The work function and net spin moment per atom shown here for 15 films that contain iron come from PBE calculations run in GPAW.

| crystal | crystal structure | film | work function (eV) | net moment per atom (μB) |
|---|---|---|---|---|
| FeCoPd(100) | I4mm | 4.2 Å | 4.33 | 1.772 |
| Fe4Ni(111) | – | 8 Å, Ni at the surface | 4.42 | 2.238 |
| MnFeGe2(001) | P2_1 | 4.7 Å | 4.48 | 1.183 |
| FeCu3(110) | P4/mmm | 3.6 Å | 4.50 | 0.745 |
| Fe4Ni3(110) | C2/m | 11.8 Å | 4.67 | 1.787 |
| MnFeNi2(101) | – | 8 Å, Mn at the surface | 4.69 | 1.884 |
| Fe3Co(110) | Fm-3m | 4.0 Å | 4.71 | 2.507 |
| FeCo2Ge(110) | Heusler | 6.1 Å | 4.74 | 1.303 |
| FeCo2Si(110) | Heusler | 7.9 Å | 4.84 | 1.266 |
| Fe2CoNi(110) | Pmmm | 6.2 Å | 4.85 | 1.996 |
| FeCo(010) | Cmmm | 8.1 Å | 4.87 | 2.250 |
| Ta5Fe4Ni6(110) | – | 11 Å, Fe at the surface | 4.95 | 0.443 |
| FeB(001) | Cmcm | 5.9 Å | 4.97 | 0.784 |
| FeSe(10-10) | NiAs type | 9.9 Å | 5.03 | 1.254 |
| FeCoMo(001) | – | 12 Å, Mo at the surface | 5.38 | 1.361 |

In this table, the net spin moment per atom and the work function don't seem to be related in any clear way. Among these, Fe3Co(110) has the largest net spin moment per atom (2.507 μB) and Ta5Fe4Ni6(110) has the smallest net spin moment per atom (0.443 μB).